Computed work function and density of states near the Fermi level for films that contain tungsten

Each of the 8 films that contain tungsten in the table was calculated with AM05 using Quantum ESPRESSO, and the columns give their work function and density of states near the Fermi level. The crystal structures used here had been relaxed beforehand with PBE.

```
crystal	crystal structure	film	work function (eV)	DOS within 0.2 eV of the Fermi level (states/eV per atom)
TaW(010)	Cmmm	13.8 Å	4.72	0.86
WMoSb2(11-20)	P-6m2	5.4 Å	4.16	0.62
Ta3Nb2W5(100)	–	8 Å, Nb at the surface	3.80	1.06
Ta3V2W5(100)	–	8 Å, V at the surface	3.64	1.17
W3SbP2(100)	–	9 Å, Sb at the surface	4.67	0.62
WP(100)	–	9 Å, P at the surface	4.91	0.56
Ti2Ta3W5(100)	–	8 Å, Ti at the surface	3.65	1.27
W3Mo2Si10(010)	Fmmm	7.9 Å	4.42	0.57
```

The largest work function in the table belongs to WP(100) (4.91 eV), the smallest to Ta3V2W5(100) (3.64 eV). Crystals with a larger work function tend to have a lower density of states near the Fermi level, although the trend is not without exceptions. The trend does not hold for TaW(010) and W3Mo2Si10(010). With 4.72 eV, TaW(010) has the larger work function (against 4.42 eV for W3Mo2Si10(010)), but its density of states near the Fermi level is higher: 0.86 states/eV per atom against 0.57 states/eV per atom. The mean work function is 3.95 eV for the 4 crystals that contain tantalum and 4.54 eV for all other crystals in the table.